## Calculated elastic constant C12 and volume per atom of crystals of two elements

Listed below are the elastic constant C12 and volume per atom of 6 crystals of two elements. None of the values is taken from experiment: each was calculated with AM05, with VASP used for the runs.

| crystal | C12 (GPa) | volume per atom (Å³) |
|---|---|---|
| LaB6 (Pm-3m) | 25 | 10.063 |
| NbC (rock salt) | 130 | 10.946 |
| ZrOs (CsCl type) | 146 | 17.048 |
| Mg2Si (antifluorite) | 25 | 21.111 |
| CdSe (zinc blende) | 43 | 28.546 |
| PbS (wurtzite) | 57 | 31.791 |

No clear relation between the volume per atom and the elastic constant C12 can be seen in this table. The volume per atom ranges from 10.063 Å³ for LaB6 to 31.791 Å³ for PbS.